# Table of effective hole mass and density for crystals of space group Cm that contain sulfur

The table below lists effective hole mass and density for 11 crystals of space group Cm that contain sulfur, calculated with r2SCAN+rVV10 in VASP 6.6.1.

| crystal | hole mass (mₑ) | density (g/cm³) |
|---|---|---|
| Mo2Te3S | 1.53 | 6.994 |
| Ge4Se3S | 1.18 | 5.064 |
| Na4Se5S | 1.15 | 3.634 |
| WMoSe2S2 | 0.85 | 7.140 |
| HfSn2Se3S3 | 0.51 | 5.608 |
| As4Te3S3 | 0.46 | 5.105 |
| Sn8Te5S3 | 0.43 | 5.846 |
| ZrSn2Se3S3 | 0.42 | 4.910 |
| Ga3AsSeS2 | 0.41 | 4.392 |
| Sb4Te3S3 | 0.35 | 5.535 |
| Zn4Te3S | 0.29 | 5.431 |

Of all entries, Mo2Te3S shows the largest effective hole mass and Zn4Te3S the smallest: 1.53 mₑ against 0.29 mₑ. Effective hole mass does not follow density in any clear way across this table. Ge4Se3S and As4Te3S3 have nearly the same density, 5.064 g/cm³ and 5.105 g/cm³, but clearly different effective hole mass: 1.18 mₑ against 0.46 mₑ.